**On the band gap, mean nearest-neighbour distance and surface energy of films with (11-20) faces**

We calculated the band gap, mean nearest-neighbour distance and surface energy of 10 films with (11-20) faces with PBEsol in GPAW. The table reports the results.

| crystal | crystal structure | film | band gap (eV) | mean nearest-neighbour distance (Å) | surface energy (J/m²) |
|---|---|---|---|---|---|
| Cs2NaBr3(11-20) | P-3m1 | 4.7 Å | 4.14 | 3.117 | 0.130 |
| CdHgS2(11-20) | P3m1 | 4.1 Å | 1.89 | 2.441 | 0.267 |
| BaSrPI(11-20) | R3m | 9.2 Å | 1.30 | 3.039 | 0.600 |
| SrAlGa(11-20) | P-6m2 | 8.7 Å | 0.00 | 2.820 | 1.055 |
| AlGaAu(11-20) | R-3m | 4.3 Å | 0.00 | 2.584 | 1.069 |
| Cu2Ag(11-20) | P-3m1 | 6.7 Å | 0.00 | 2.494 | 1.372 |
| Ti2SiGe(11-20) | P-6m2 | 7.0 Å | 0.00 | 2.444 | 1.713 |
| TiCu(11-20) | WC type | 7.9 Å | 0.00 | 2.448 | 1.752 |
| NaCoO2(11-20) | R-3m | 8.7 Å | 0.00 | 1.981 | 1.785 |
| HfC(11-20) | P6_3mc | 3.8 Å | 0.00 | 2.137 | 1.796 |

At 1.796 J/m², the surface energy of HfC(11-20) is the highest in the table. At the other end stands Cs2NaBr3(11-20), with 0.130 J/m². The band gap mostly falls as the surface energy rises.